Here 11 crystals of three elements are set side by side by their bulk modulus, maximum zone-centre phonon frequency without LO shift, longitudinal speed of sound and shear modulus. Every value was computed with MACE-MPA-0 using MACE.

| crystal | bulk modulus (GPa) | max. phonon at Γ, no LO shift (cm⁻¹) | longitudinal speed of sound (km/s) | shear modulus (GPa) |
|---|---|---|---|---|
| CsBaBr3 (Pnma) | 12 | 151.77 | 2.239 | 5.36 |
| Mg4Bi2O (I4/mmm) | 42 | 383.89 | 3.546 | 27.14 |
| ZnAlAu (half-Heusler) | 87 | 218.01 | 3.571 | 16.95 |
| Sc2AlN3 (Cm) | 142 | 643.78 | 8.008 | 64.00 |
| Zn3TeO6 (R3) | 144 | 647.21 | 5.603 | 38.47 |
| Al2NiCu (P4/mmm) | 147 | 327.60 | 6.061 | 50.84 |
| Nb2MnFe (P4/mmm) | 208 | 256.49 | 5.944 | 70.19 |
| Co4NiPt2 (C2/m) | 220 | 240.54 | 5.175 | 93.99 |
| SnSiO4 (Cmmm) | 227 | 815.94 | 8.365 | 129.69 |
| HfNbN2 (P4/mmm) | 294 | 449.14 | 6.184 | 93.86 |
| TiNb2N3 (P-3m1) | 299 | 531.45 | 7.846 | 112.79 |

At one end of the range stands TiNb2N3, whose bulk modulus of 299 GPa is the highest here. At the other end is CsBaBr3, with 12 GPa. Broadly speaking, a higher shear modulus goes hand in hand with a higher bulk modulus in this table.

Not every crystal follows suit. Although Mg4Bi2O exceeds ZnAlAu in shear modulus, with 27.14 GPa against 16.95 GPa, its bulk modulus of 42 GPa is lower than that of ZnAlAu, which is 87 GPa. Among the 3 entries that contain niobium, the mean bulk modulus is 267 GPa, while for the others it is 128 GPa.